Below are effective hole mass and band gap of 11 crystals that contain arsenic. All values were calculated with GLLB-SC in GPAW. Before these runs, each structure was relaxed with PBEsol.

| crystal | hole mass (mₑ) | band gap (eV) |
|---|---|---|
| Li3As (P6/mmm) | 0.66 | 2.28 |
| Al2AsP (P3m1) | 0.39 | 2.94 |
| AlGaAsP (Pc) | 0.30 | 2.04 |
| AlBAs2 (P3m1) | 0.27 | 0.61 |
| Ca5As3H (P6_3/mcm) | 0.26 | 1.43 |
| Al2InAs3 (Imm2) | 0.25 | 2.10 |
| Al3Ga3As4P2 (P3m1) | 0.24 | 1.81 |
| BeSiAs2 (I-42d) | 0.24 | 1.72 |
| AlBAs2 (R3m) | 0.24 | 0.90 |
| AlInAs2 (P3m1) | 0.22 | 1.20 |
| Ga4SbAsP2 (Cm) | 0.17 | 0.47 |

Band gap spans from 0.47 eV for Ga4SbAsP2 to 2.94 eV for Al2AsP. Crystals with a larger effective hole mass mostly have a larger band gap, with some exceptions. Compare AlBAs2 (P3m1) and Al3Ga3As4P2. AlBAs2 (P3m1) has a larger effective hole mass (0.27 mₑ vs 0.24 mₑ), but its band gap is smaller: 0.61 eV vs 1.81 eV.

These calculations do not show whether all of these crystals can be made. Some exist only on paper.